This table gives computed band gaps for 16 crystals that contain oxygen. The calculations used r2SCAN+rVV10 as implemented in VASP 6.6.1. Before computing these properties, we relaxed each structure with PBEsol. The mean atomic mass follows from the composition. It is not an output of the calculations.

```
crystal     structure  band gap (eV)  mean atomic mass (u)
Hf2SnPb3O9       P4mm           2.79                    83
BaHf3O6        P4/mmm           0.00                    77
CaLa2HfO6      P2_1/c           5.06                    59
TaNbO4           Cmmm           0.00                    56
ZrHfO4           Pmmn           4.78                    56
ZrHfO4           P2_1           4.23                    56
LuVO3            Imma           0.00                    55
SiGePb2O8        Pmmm           0.00                    54
ZrHf2TiO8        Cmmm           3.04                    52
TiWO5          Pmn2_1           1.11                    45
CaLiHfNbO6      F-43m           3.04                    41
GaCuO2           Cmmm           0.00                    41
Na4IrRuO6          C2           0.37                    40
MgZnO2            R3m           2.15                    30
YAl3O6            R-3           5.60                    27
Mg3ZnO4         Pm-3m           2.96                    25
```

Knowing the band gap of a crystal here does not indicate its mean atomic mass in any clear way. We separate the 3 crystals that contain zirconium from the rest. Their mean band gap is 4.02 eV, against 1.78 eV for the others.

The results say nothing about whether all of these crystals can be made. Several may exist only on paper.